Calculated maximum atomic spin moment and density of states near the Fermi level of crystals of space group P4/nmm

Below are maximum atomic spin moment and density of states near the Fermi level of 13 crystals of space group P4/nmm. All values were calculated with LDA in VASP. Atomic positions and cells were first relaxed with PBEsol.

```json
[
  {"crystal": "MnAuSb", "max. spin moment of an atom (μB)": 3.2, "DOS within 0.2 eV of the Fermi level (states/eV per atom)": 0.647},
  {"crystal": "Mn2As", "max. spin moment of an atom (μB)": 2.7, "DOS within 0.2 eV of the Fermi level (states/eV per atom)": 0.899},
  {"crystal": "FeNi", "max. spin moment of an atom (μB)": 2.3, "DOS within 0.2 eV of the Fermi level (states/eV per atom)": 1.111},
  {"crystal": "Fe2As", "max. spin moment of an atom (μB)": 2.1, "DOS within 0.2 eV of the Fermi level (states/eV per atom)": 1.113},
  {"crystal": "MnFe", "max. spin moment of an atom (μB)": 2.0, "DOS within 0.2 eV of the Fermi level (states/eV per atom)": 1.450},
  {"crystal": "CsFeSb", "max. spin moment of an atom (μB)": 1.9, "DOS within 0.2 eV of the Fermi level (states/eV per atom)": 1.311},
  {"crystal": "MgMnGe", "max. spin moment of an atom (μB)": 1.8, "DOS within 0.2 eV of the Fermi level (states/eV per atom)": 0.562},
  {"crystal": "CaMnSi", "max. spin moment of an atom (μB)": 1.7, "DOS within 0.2 eV of the Fermi level (states/eV per atom)": 0.741},
  {"crystal": "CsMnP", "max. spin moment of an atom (μB)": 1.5, "DOS within 0.2 eV of the Fermi level (states/eV per atom)": 0.966},
  {"crystal": "LaMnAs", "max. spin moment of an atom (μB)": 1.1, "DOS within 0.2 eV of the Fermi level (states/eV per atom)": 0.831},
  {"crystal": "ThCo2As2", "max. spin moment of an atom (μB)": 0.7, "DOS within 0.2 eV of the Fermi level (states/eV per atom)": 0.474},
  {"crystal": "CoPdGe", "max. spin moment of an atom (μB)": 0.4, "DOS within 0.2 eV of the Fermi level (states/eV per atom)": 1.031},
  {"crystal": "CsVSb", "max. spin moment of an atom (μB)": 0.0, "DOS within 0.2 eV of the Fermi level (states/eV per atom)": 1.127}
]
```

In this table the maximum atomic spin moment and the density of states near the Fermi level show no clear relation. The maximum atomic spin moment is largest for MnAuSb, at 3.2 μB, and smallest for CsVSb, at 0.0 μB.